For 10 crystals that contain phosphorus, the mean nearest-neighbour distance, density and minimum direct gap were calculated with PBEsol using VASP, and the results are given below. Mean atomic masses were taken from the formulas and did not come from the calculations.

| crystal | mean nearest-neighbour distance (Å) | mean atomic mass (u) | density (g/cm³) | minimum direct gap (eV) |
|---|---|---|---|---|
| AlGa3Sb2P2 (Pmm2) | 2.461 | 67.70 | 4.64 | 0.2 |
| GaInP2 (I-42d) | 2.407 | 61.62 | 4.53 | 1.1 |
| Ba3P4 (Fdd2) | 2.629 | 76.56 | 4.40 | 0.4 |
| Li2NbPO6 (R3) | 1.805 | 23.38 | 4.09 | 3.4 |
| Al8Sb6AsP (Amm2) | 2.543 | 65.77 | 4.01 | 0.7 |
| Al2In2AsP3 (R3m) | 2.439 | 56.43 | 3.99 | 0.8 |
| Al3GaAs3P (Pmm2) | 2.414 | 50.80 | 3.80 | 1.3 |
| BaPCl (I4mm) | 2.546 | 67.92 | 3.73 | 0.3 |
| CaBe2P2 (P-3m1) | 2.349 | 24.01 | 2.55 | 1.3 |
| Li3PO4 (Pnma) | 1.691 | 14.47 | 2.45 | 5.8 |

- Crystals with a higher mean atomic mass mostly had a smaller minimum direct gap.
- Ba3P4 was an exception when compared with AlGa3Sb2P2. Its mean atomic mass was higher, 76.56 u against 67.70 u, and yet its minimum direct gap was larger, 0.4 eV against 0.2 eV.
- Of all entries, the minimum direct gap of Li3PO4 was largest (5.8 eV), and that of AlGa3Sb2P2 was smallest (0.2 eV).